This entry collects the volume per atom and density of 7 crystals of space group P4_132. The values are results of PBE calculations performed with the unnamed plane-wave code. It should be understood that the mean atomic mass follows from the formula and is not a calculated result.

```
crystal,volume per atom (Å³),mean atomic mass (u),density (g/cm³)
BN,9.04,12,2.28
P,16.38,31,3.14
BiO3,18.69,64,5.71
Li,22.10,7,0.52
Te,35.63,128,5.95
Rb,97.24,85,1.46
Cs,119.45,133,1.85
```

The volume per atom generally increases with the mean atomic mass. Where the mean atomic mass is higher, the volume per atom is for the most part larger too. The tendency does not hold for P and Li. With a mean atomic mass of 31 u, P lies above Li at 7 u, yet the volume per atom of P is smaller, with 16.38 Å³ against 22.10 Å³. At the upper end of the range in volume per atom stands Cs, with 119.45 Å³. At the lower end stands BN, with 9.04 Å³.